The table below lists the Debye temperature, longitudinal speed of sound and minimum direct gap of 10 crystals that contain cadmium, all calculated with r2SCAN+D3(BJ) in VASP.

| crystal | structure | elastic Debye temperature (K) | longitudinal speed of sound (km/s) | minimum direct gap (eV) |
|---|---|---|---|---|
| HgCdTe2 | P-4m2 | 146.35 | 3.01 | 0.31 |
| CdTe | wurtzite | 157.19 | 3.23 | 1.25 |
| CdTe | zinc blende | 159.88 | 3.26 | 1.21 |
| HgCdSe2 | P-4m2 | 157.45 | 3.26 | 0.16 |
| Cd4Te3Se | Pmm2 | 163.51 | 3.34 | 1.02 |
| CdSe | wurtzite | 177.01 | 3.62 | 1.12 |
| CdSe | zinc blende | 178.98 | 3.64 | 1.06 |
| CdHgS2 | P-4m2 | 179.04 | 3.66 | 0.64 |
| CdSe | NiAs type | 179.36 | 3.69 | 0.62 |
| Cd2SeS | P-4m2 | 194.40 | 3.91 | 1.25 |

- For longitudinal speed of sound, the extremes are Cd2SeS (3.91 km/s), with the highest value, and HgCdTe2 (3.01 km/s), with the lowest value.
- In most cases, the crystals with a higher Debye temperature also show a higher longitudinal speed of sound.
- Of the crystals listed, 4 contain tellurium. Their mean longitudinal speed of sound is 3.21 km/s, while the others have a mean of 3.63 km/s.